A computational survey of mean nearest-neighbour distance and density in crystals of three elements

The table lists the mean nearest-neighbour distance and density of 6 crystals of three elements, calculated at the PBEsol level with VASP. Unlike the other columns, the mean atomic mass is determined by the formula alone and not by the calculations.

| crystal | mean nearest-neighbour distance (Å) | density (g/cm³) | mean atomic mass (u) |
|---|---|---|---|
| Ca2LiAl3 (C2/m) | 2.9819 | 2.171 | 28.01 |
| Mg6GaCu (Amm2) | 2.9399 | 2.992 | 34.89 |
| Mg3PbS4 (Pm-3m) | 2.7156 | 4.232 | 51.04 |
| Zr4HfO10 (I4/m) | 2.1833 | 7.222 | 46.89 |
| Cr3Mo4N7 (C2/m) | 2.0530 | 8.126 | 45.56 |
| LaTaO4 (P2/c) | 2.0061 | 7.835 | 63.98 |

The density generally runs counter to the mean nearest-neighbour distance, being lower in crystals whose mean nearest-neighbour distance is larger. This tendency is not without exceptions. Although Cr3Mo4N7 has the larger mean nearest-neighbour distance (2.0530 Å against 2.0061 Å for LaTaO4), its density of 8.126 g/cm³ is higher than that of LaTaO4, 7.835 g/cm³. The mean nearest-neighbour distance ranges from 2.0061 Å for LaTaO4 to 2.9819 Å for Ca2LiAl3.